Let's look at 7 point defects in crystals that contain beryllium. We use UPET with PET-OMAD-S to calculate their defect formation energy, maximum shift of a host atom and outward shift of the neighbours, and the table sums them up.

| crystal | crystal structure | defect | defect formation energy (eV) | max. shift of a host atom (Å) | mean outward shift of neighbours (Å) |
|---|---|---|---|---|---|
| Zn3BeCd4Te8 | Pm | Zn vacancy (site 1 of 3), cell of 31 atoms | 2.007 | 0.31 | -0.15 |
| Be4AlCu | Imm2 | Cu-on-Be antisite (12-fold site), −4.5% biaxial strain in the (110) plane, cell of 36 atoms | -0.378 | 0.08 | 0.04 |
| Be2B | antifluorite | B vacancy, cell of 47 atoms | 0.685 | 0.10 | 0.10 |
| Ta2Be | I4/mcm | Be vacancy, cell of 23 atoms | 1.616 | 0.14 | 0.00 |
| ZrHfBe10 | P6/mmm | Be vacancy (site 3 of 3), cell of 35 atoms | 2.092 | 0.07 | 0.03 |
| Zn3BeS4 | R3m | Zn vacancy (site 2 of 3), cell of 31 atoms | 3.966 | 0.13 | -0.11 |
| TiBeTeC | R3m | Te vacancy, cell of 27 atoms | 1.050 | 0.20 | 0.05 |

The table shows a clear tendency. Crystals whose outward shift of the neighbours is larger mostly have a defect formation energy that is lower. The B vacancy in Be2B breaks this: its outward shift of the neighbours is 0.10 Å against 0.04 Å for the Cu-on-Be antisite in Be4AlCu, so it has the larger outward shift of the neighbours, yet its defect formation energy of 0.685 eV is higher than the -0.378 eV of the Cu-on-Be antisite in Be4AlCu. The defect formation energy runs from -0.378 eV for the Cu-on-Be antisite in Be4AlCu up to 3.966 eV for the Zn vacancy in Zn3BeS4.

These are neutral defects, and the energies assume atoms are exchanged with the pure elements.